### Net spin moments per atom across crystals that contain fluorine

I calculated the net spin moments per atom for 17 crystals that contain fluorine with HSE06, using the unnamed plane-wave code, and put the results in the table below. Before these calculations, the structures had been relaxed with PBEsol, which is another method. The mean atomic mass column comes straight from the formula, not from the calculations.

| crystal | net moment per atom (μB) | mean atomic mass (u) |
|---|---|---|
| VCuI2F (P2/m) | 0.00 | 77.46 |
| Sr2Fe2Se2OF2 (I4/mmm) | 0.89 | 55.43 |
| In2NiF4 (I4/mmm) | 0.29 | 52.05 |
| SmYO2F2 (R3m) | 0.83 | 51.54 |
| VAsF (Cmmm) | 0.77 | 48.29 |
| Fe4Se3F5 (Cmcm) | 1.25 | 46.27 |
| BaCuF4 (Cmc2_1) | 0.17 | 46.14 |
| Cs2LiCoF6 (R-3m) | 0.40 | 44.57 |
| K3CeF6 (Fm-3m) | 0.10 | 37.14 |
| MnCuF4 (Cmmm) | 0.67 | 32.41 |
| CoF2 (rutile) | 0.00 | 32.31 |
| Na3CeF6 (Fm-3m) | 0.10 | 32.31 |
| NiF2 (rutile) | 0.00 | 32.23 |
| SrMnF6 (R-3m) | 0.38 | 32.07 |
| MgMoF6 (R-3) | 0.25 | 29.28 |
| V6O7F5 (Amm2) | 0.61 | 28.48 |
| Cr2F5 (C2/c) | 1.00 | 28.43 |

As far as this table goes, the net spin moment per atom doesn't follow the mean atomic mass in any consistent way. Fe4Se3F5 and BaCuF4 are practically tied on mean atomic mass (46.27 u vs. 46.14 u), while the net spin moment per atom differs clearly (1.25 μB vs. 0.17 μB). Averaged over the 3 crystals that contain oxygen, the net spin moment per atom is 0.78 μB, compared with 0.38 μB for the others.